Product of resistivity and mean free path and minimum optical phonon frequency of crystals of the Cu3Au type

This table covers product of resistivity and mean free path and minimum optical phonon frequency for 15 crystals of the Cu3Au type. The numbers come from calculations. They were run in VASP 6.6.1 with PBEsol.

| crystal | resistivity × mean free path (×10⁻¹⁶ Ω m²) | min. optical phonon at Γ (cm⁻¹) |
|---|---|---|
| FeNi3 | 8.4 | 210 |
| NiMo3 | 5.9 | 190 |
| Fe3Ge | 11.1 | 172 |
| TiPd3 | 31.7 | 144 |
| Sc3In | 11.5 | 144 |
| Nb3Ag | 5.9 | 143 |
| FePd3 | 11.8 | 135 |
| PdPt3 | 4.1 | 128 |
| ScPt3 | 10.2 | 126 |
| FePt3 | 7.5 | 110 |
| AlAg3 | 8.6 | 97 |
| ScIn3 | 10.5 | 90 |
| SrBi3 | 12.6 | 64 |
| CaBi3 | 12.2 | 63 |
| LaPb3 | 10.4 | 59 |

There is no clear trend between the minimum optical phonon frequency and the product of resistivity and mean free path. High and low values are mixed. The top value of the minimum optical phonon frequency belongs to FeNi3: 210 cm⁻¹. The bottom value belongs to LaPb3: 59 cm⁻¹. Consider the crystals that contain iron. There are 4 of them. On average their minimum optical phonon frequency is 157 cm⁻¹, against 113 cm⁻¹ for the others. TiPd3 and Nb3Ag have nearly the same minimum optical phonon frequency: 144 cm⁻¹ and 143 cm⁻¹. Their product of resistivity and mean free path differs clearly: 31.7 ×10⁻¹⁶ Ω m² and 5.9 ×10⁻¹⁶ Ω m².